**Lattice parameter a, maximum zone-centre phonon frequency without LO shift and formation energy of crystals of space group P3m1 that contain tellurium**

We ran rVV10 calculations in the unnamed plane-wave code for 12 crystals of space group P3m1 that contain tellurium. The table shows the resulting lattice parameter a, maximum zone-centre phonon frequency without LO shift and formation energy.

```
crystal       a (Å)  max. phonon at Γ, no LO shift (cm⁻¹)  formation energy (eV/atom)
W4TeS7       3.2574                                   410                     -0.7487
Re4Te5S3     3.3875                                   349                      0.0770
W2Te3Se      3.5335                                   258                     -0.0731
Mo4Te7Se     3.5675                                   293                     -0.2202
Pt2TeSeS2    3.6484                                   265                      0.0415
HfTeS        3.8203                                   269                     -1.2024
Sn2TeSeS2    3.8860                                   283                     -0.1634
Zr4Te7Se     3.9419                                   214                     -0.7827
PTeI         4.0134                                   283                     -0.1256
ScGaGe2Te5   4.1660                                   216                     -0.4075
Ga3InTe4     4.2325                                   259                     -0.3102
In2GeSb2Te7  4.3743                                   156                     -0.1639
```

Re4Te5S3 has the highest formation energy here (0.0770 eV/atom). HfTeS has the lowest (-1.2024 eV/atom). In these crystals, formation energy and lattice parameter a do not appear to be related in any clear way.